## Maximum gap near the Fermi level and maximum atomic spin moment for a set of point defects in crystals that contain oxygen

Calculations with PBE in CP2K gave the maximum gap near the Fermi level and maximum atomic spin moment of the 12 point defects in crystals that contain oxygen in this table. The geometries come from an earlier relaxation with another method, PBEsol.

```
crystal,crystal structure,defect,max. gap near the Fermi level (eV),max. spin moment of an atom (μB)
Al2O3,C2/m,"Al vacancy (6-fold site), cell of 29 atoms",4.684,0.59
NaMnO2,P-1,"Na vacancy, cell of 23 atoms",0.758,3.77
Mg2SiO4,P-3m1,12.5% Na,4.539,0.17
BaScIO2,Cmcm,"Te-doped, cell of 30 atoms",2.058,0.73
LaYO3,P3m1,25% Zr,2.957,0.38
LuScTa2O8,P2,"W-doped, cell of 24 atoms",3.123,0.83
ScAl2InO6,R3,"Ti-doped, cell of 40 atoms",3.524,0.96
SrWO4,I4_1/a,"W vacancy, cell of 23 atoms",1.893,1.48
Y2O3,P-3m1,"H interstitial, cell of 31 atoms",3.820,0.35
Mg4ZnO5,C2/m,"As-doped, cell of 30 atoms",1.547,0.67
Na3BiO4,Cmmm,"6.25% N, −0.8% biaxial strain in the (001) plane",0.676,0.91
BaZrO3,cubic perovskite,"Fe-doped, cell of 40 atoms",0.902,3.48
```

As a tendency, the maximum atomic spin moment is smaller where the maximum gap near the Fermi level is larger. The tendency does not hold for Ti-doped ScAl2InO6 against As-doped Mg4ZnO5. With a maximum gap near the Fermi level of 3.524 eV against 1.547 eV, Ti-doped ScAl2InO6 still has a maximum atomic spin moment of 0.96 μB, which is larger than the 0.67 μB of As-doped Mg4ZnO5. The maximum gap near the Fermi level ranges from 0.676 eV for Na3BiO4 with 6.25% N to 4.684 eV for the Al vacancy in Al2O3.